Calculated density of states near the Fermi level and work function of films with (111) faces

The density of states near the Fermi level and work function shown below were computed for 7 films with (111) faces using WC in GPAW. All calculations start from crystal structures that were first relaxed with PBEsol.

```
crystal         crystal structure                     film  DOS within 0.2 eV of the Fermi level (states/eV per atom)  work function (eV)
NiAs2(111)                      –  10 Å, As at the surface                                                      0.435               4.793
Ni3Bi2As4(111)                  –  10 Å, Bi at the surface                                                      0.640               4.013
Co(111)                       fcc                    8.0 Å                                                      0.808               3.971
Fe3Pt(111)             Cu3Au type                    6.4 Å                                                      1.284               4.941
TaCo3(111)             Cu3Au type                    6.2 Å                                                      1.720               5.064
Pt(111)                         –  14 Å, Pt at the surface                                                      1.869               5.811
Pd(111)                       fcc                    9.0 Å                                                      2.185               5.384
```

In terms of work function, the table spans from Co(111), at 3.971 eV, up to Pt(111), at 5.811 eV. On the whole, the density of states near the Fermi level is higher where the work function is larger, although the trend is not strict. An example of an exception is provided by NiAs2(111) and Co(111). The work function is larger for NiAs2(111) (4.793 eV) than for Co(111) (3.971 eV), but the density of states near the Fermi level is lower for NiAs2(111), at 0.435 states/eV per atom against 0.808 states/eV per atom.